A table of effective hole mass and band gap for crystals of space group C2/m

Take 7 crystals of space group C2/m. Their effective hole mass and band gap were worked out with WC in SIESTA, and that is what the table shows. The starting point is a set of structures relaxed with PBE, a different method from the one behind these results.

```
crystal    hole mass (mₑ)  band gap (eV)
Al2O3                4.31            4.3
HfTi3O8              2.68            1.9
ZrHfSn2O8            1.78            1.8
ZrHfGe2O8            1.68            1.1
Ba2LaNbS6            1.36            0.6
Sc4InN5              0.49            0.7
Bi4PClO4             0.48            0.3
```

The effective hole mass and the band gap go the same way on the whole, in that the larger the one, the larger the other, as a rule rather than without fail. Compare Ba2LaNbS6 with Sc4InN5. The effective hole mass is larger for Ba2LaNbS6 (1.36 mₑ against 0.49 mₑ), but the band gap of Ba2LaNbS6 is smaller (0.6 eV against 0.7 eV). Al2O3 comes out with the largest band gap in the table, 4.3 eV, while Bi4PClO4 has the smallest, 0.3 eV. The band gaps from WC are usually on the small side compared with measured ones.